Formation energy, Debye temperature, longitudinal speed of sound and lattice parameter c of crystals of the NiAs type from calculation

Here you find 13 crystals of the NiAs type with their formation energy, Debye temperature, longitudinal speed of sound and lattice parameter c, each calculated with PBEsol in GPAW.

```
crystal	formation energy (eV/atom)	elastic Debye temperature (K)	longitudinal speed of sound (km/s)	c (Å)
AuSn	-0.2188	169.2	3.2	5.5734
GeSn	0.1453	170.2	3.3	7.1818
PtBi	-0.2722	177.4	3.4	5.4920
PbS	-0.4916	208.8	3.5	7.2695
ScTe	-1.2317	284.5	4.5	6.9586
SiGe	0.2744	316.2	5.1	5.7986
NiSb	-0.3210	327.9	4.8	5.0720
HfSe	-1.1958	352.7	4.8	7.4040
NiAs	-0.3230	355.2	5.3	4.9547
TaAs	-0.5237	383.9	5.2	7.0292
MnS	-0.5836	483.2	5.1	5.7140
NbP	-1.0578	554.1	7.3	6.6950
ScN	-1.7318	812.9	9.4	5.4638
```

In general, a higher formation energy goes with a lower Debye temperature in this table. Compare NiAs and ScTe: the formation energy is -0.3230 eV/atom for NiAs and -1.2317 eV/atom for ScTe, while the Debye temperature is 355.2 K and 284.5 K. So NiAs has the higher formation energy but a higher Debye temperature.

SiGe and PtBi also break the trend: SiGe has the higher formation energy (0.2744 eV/atom against -0.2722 eV/atom), yet its Debye temperature is higher (316.2 K against 177.4 K). The formation energy is highest for SiGe, at 0.2744 eV/atom, and lowest for ScN, at -1.7318 eV/atom.